Crystals with the half-Heusler structure: calculated elastic constant C12, lattice parameter a, minimum optical phonon frequency and elastic constant C11

Here are the elastic constant C12, lattice parameter a, minimum optical phonon frequency and elastic constant C11 I got for 18 crystals with the half-Heusler structure. All values were calculated in SIESTA with LDA.

```
crystal  C12 (GPa)  a (Å)  min. optical phonon at Γ (cm⁻¹)  C11 (GPa)
LiCdN        53.47   5.25                              330     220.54
AlAgGe       80.13   6.08                              127      85.26
TaNiSi      164.81   5.57                              248     330.94
LiGaAu       72.97   5.96                              159      78.68
NbNiSi      155.84   5.58                              272     314.22
AlGaAu       95.87   6.00                              168     131.62
NaAlGe       22.26   6.24                              244     113.19
VIrSi       185.20   5.67                              261     306.07
HfPtSi      148.66   6.00                              189     258.83
ZnGaAu      105.83   5.98                              162     117.25
NbFeSb      117.90   5.87                              216     364.59
VCoSi       143.01   5.33                              320     370.46
ZrCoP       121.87   5.61                              277     337.73
TiNiGe      111.56   5.55                              255     278.77
ZrPtGe      139.91   6.10                              184     236.25
HfPtGe      151.69   6.06                              179     249.94
ZrCoAs      103.74   5.74                              228     310.20
LiAlGe       31.81   5.92                              306     130.38
```

Of all the crystals in the table, NaAlGe came out with the largest lattice parameter a, 6.24 Å, while LiCdN came out with the smallest lattice parameter a, 5.25 Å. There was a general tendency for a larger lattice parameter a to go with a lower minimum optical phonon frequency. One exception was NaAlGe: its lattice parameter a was larger than that of LiGaAu (6.24 Å against 5.96 Å), yet its minimum optical phonon frequency was higher (244 cm⁻¹ against 159 cm⁻¹). Averaged over the 4 crystals that contain aluminium, the lattice parameter a was 6.06 Å. For the others the mean was 5.73 Å.